## Point defects in crystals that contain nitrogen: distance to the site's neighbours, density of states near the Fermi level and change in volume per atom

Below are the distance to the site's neighbours, density of states near the Fermi level and change in volume per atom of 10 point defects in crystals that contain nitrogen. We calculated them with r2SCAN, using the unnamed code.

| crystal | crystal structure | defect | mean distance to neighbours (Å) | DOS within 0.4 eV of the Fermi level (states/eV per atom) | change in volume (%) |
|---|---|---|---|---|---|
| Nb2CN | Pm | 25% B | 2.269 | 0.326 | 1.03 |
| ZrN | Immm | 25% Hf, +3% biaxial strain in the (110) plane | 2.297 | 0.316 | −0.54 |
| TiNb3N4 | Imm2 | 25% C | 2.205 | 0.492 | 1.77 |
| MoN | P6_3/mmc | 25% W | 2.122 | 0.356 | 0.49 |
| TaMoN | P4/nmm | 12.5% As | 2.433 | 0.249 | 5.30 |
| ZrHfN2 | Pm | C-doped, cell of 24 atoms | 2.268 | 0.292 | 0.64 |
| Y2Sc3N5 | R-3m | 5% O | 2.332 | 0.061 | −0.34 |
| Hf4InN3 | P6_3/mmc | P-doped, cell of 48 atoms | 2.401 | 0.236 | 1.88 |
| HfTi2N3 | P2/m | 8.33% C | 2.188 | 0.383 | 0.59 |
| Ti2N | I4_1/amd | 25% V | 1.997 | 0.532 | −3.76 |

Here density of states near the Fermi level and distance to the site's neighbours mostly move in opposite directions. A higher density of states near the Fermi level usually comes with a smaller distance to the site's neighbours. Compare TiNb3N4 with 25% C and MoN with 25% W. TiNb3N4 with 25% C has the higher density of states near the Fermi level, 0.492 states/eV per atom against 0.356 states/eV per atom. But its distance to the site's neighbours, 2.205 Å, is larger than the 2.122 Å of MoN with 25% W. For the 3 crystals that contain titanium, the density of states near the Fermi level averages 0.469 states/eV per atom. For all the others it averages 0.262 states/eV per atom. The highest density of states near the Fermi level belongs to Ti2N with 25% V, with 0.532 states/eV per atom. The lowest density of states near the Fermi level belongs to Y2Sc3N5 with 5% O, with 0.061 states/eV per atom.